This table covers 10 crystals of space group C2/m. It gives their shear modulus and minimum direct gap, calculated with PBE. The program was VASP 6.6.1.

| crystal | shear modulus (GPa) | minimum direct gap (eV) |
|---|---|---|
| LiAg3Cl4 | 7 | 1.493 |
| KYC4 | 18 | 2.551 |
| Ca4AsPI2 | 20 | 1.668 |
| Mg4ZnSe5 | 39 | 1.211 |
| Mg4ZnS5 | 49 | 2.101 |
| MgTiCu2O4 | 50 | 0.919 |
| Ga2O3 | 69 | 2.018 |
| Li2AlGaO4 | 83 | 4.753 |
| Mg4ZnO5 | 104 | 3.682 |
| Sc4AlInN6 | 127 | 1.127 |

The minimum direct gap does not predict the shear modulus here. No clear tendency is visible.

A calculated result says nothing about synthesis. Some of these crystals are known only on paper.